Computed lattice parameter a, formation energy and minimum direct gap of selected crystals of space group Pmn2_1 that contain fluorine

11 crystals of space group Pmn2_1 that contain fluorine are listed below with their lattice parameter a, formation energy and minimum direct gap. All values were calculated with rev-vdW-DF2 in VASP.

<table>
<tr><th>crystal</th><th>a (Å)</th><th>formation energy (eV/atom)</th><th>minimum direct gap (eV)</th></tr>
<tr><td>MgPbF4</td><td>3.79</td><td>−2.95</td><td>4.69</td></tr>
<tr><td>MgSnF4</td><td>3.75</td><td>−2.89</td><td>3.89</td></tr>
<tr><td>MgGeF4</td><td>3.65</td><td>−2.79</td><td>4.32</td></tr>
<tr><td>SrSiS2F2</td><td>4.73</td><td>−2.07</td><td>2.66</td></tr>
<tr><td>SiPbS2F2</td><td>4.69</td><td>−1.50</td><td>2.18</td></tr>
<tr><td>SiSnS2F2</td><td>4.64</td><td>−1.47</td><td>1.74</td></tr>
<tr><td>SiSnSe2F2</td><td>4.93</td><td>−1.32</td><td>1.48</td></tr>
<tr><td>SiSnTe2F2</td><td>4.27</td><td>−1.22</td><td>0.63</td></tr>
<tr><td>Sn2PF</td><td>3.90</td><td>−0.84</td><td>0.93</td></tr>
<tr><td>Ge2NF</td><td>3.18</td><td>−0.71</td><td>0.85</td></tr>
<tr><td>Ge2AsF</td><td>3.68</td><td>−0.66</td><td>1.04</td></tr>
</table>

Range of the lattice parameter a: from 3.18 Å for Ge2NF to 4.93 Å for SiSnSe2F2. No trend links the lattice parameter a to the formation energy among the listed crystals.